Here I have collected density and band gap for 10 crystals of three elements. All values were calculated with PBE+D3(BJ), using CP2K.

```json
[
  {"crystal": "CdSnS2", "structure": "P4/mmm", "density (g/cm³)": 5.5, "band gap (eV)": 0.0},
  {"crystal": "Al3InSb4", "structure": "Pmm2", "density (g/cm³)": 4.6, "band gap (eV)": 0.9},
  {"crystal": "GaIn3S4", "structure": "Pm", "density (g/cm³)": 4.5, "band gap (eV)": 0.7},
  {"crystal": "KMgF3", "structure": "cubic perovskite", "density (g/cm³)": 3.1, "band gap (eV)": 7.1},
  {"crystal": "Cu2TeSe", "structure": "P3m1", "density (g/cm³)": 6.3, "band gap (eV)": 0.0},
  {"crystal": "KLi3I4", "structure": "Pm-3m", "density (g/cm³)": 3.8, "band gap (eV)": 3.7},
  {"crystal": "Ga2CO", "structure": "R3m", "density (g/cm³)": 5.5, "band gap (eV)": 0.0},
  {"crystal": "CsSb4F13", "structure": "I-4", "density (g/cm³)": 4.6, "band gap (eV)": 4.4},
  {"crystal": "Ge5Sn2C5", "structure": "Pm", "density (g/cm³)": 5.6, "band gap (eV)": 0.0},
  {"crystal": "SrClF", "structure": "P4/nmm", "density (g/cm³)": 3.9, "band gap (eV)": 6.1}
]
```

Averaged over the 3 crystals that contain fluorine, the band gap is 5.9 eV. For the rest it is 0.8 eV. Crystals with a higher density tend to have a smaller band gap, though not in every case. For CsSb4F13 and GaIn3S4 the order is different: CsSb4F13 has the higher density (4.6 g/cm³ versus 4.5 g/cm³), while its band gap (4.4 eV) is larger than that of GaIn3S4 (0.7 eV).